LAMMPS 22 Jul 2025 calculations with MEAM gave the surface energy and mean nearest-neighbour distance of the 13 films with (110) faces tabulated below.

| crystal | crystal structure | film | surface energy (J/m²) | mean nearest-neighbour distance (Å) |
|---|---|---|---|---|
| AlCo(110) | CsCl type | 12.1 Å | 1.77 | 2.4231 |
| MnFeCoNi(110) | P4mm | 8.2 Å | 1.51 | 2.4386 |
| MnNi2(110) | I4/mmm | 9.3 Å | 1.82 | 2.4693 |
| Co3Pd(110) | Pmmm | 6.2 Å | 1.99 | 2.4756 |
| NiCu(110) | P4/mmm | 5.3 Å | 1.62 | 2.4815 |
| AlNi(110) | CsCl type | 12.2 Å | 1.65 | 2.4901 |
| Ni3Pd2(110) | I4/mmm | 5.7 Å | 1.78 | 2.4992 |
| Ni3Pd(110) | Pmmm | 6.2 Å | 1.50 | 2.5075 |
| NiPd(110) | P4/mmm | 3.8 Å | 1.72 | 2.5335 |
| Pt(110) | fcc | 5.6 Å | 2.23 | 2.6676 |
| Mo(110) | bcc | 6.6 Å | 2.84 | 2.7250 |
| Pd8Mo(110) | I4/mmm | 5.8 Å | 1.66 | 2.7296 |
| Ca(110) | fcc | 9.8 Å | 0.47 | 3.8274 |

The mean nearest-neighbour distance is largest for Ca(110) and smallest for AlCo(110), at 3.8274 Å and 2.4231 Å. Knowing the surface energy says little here about the mean nearest-neighbour distance.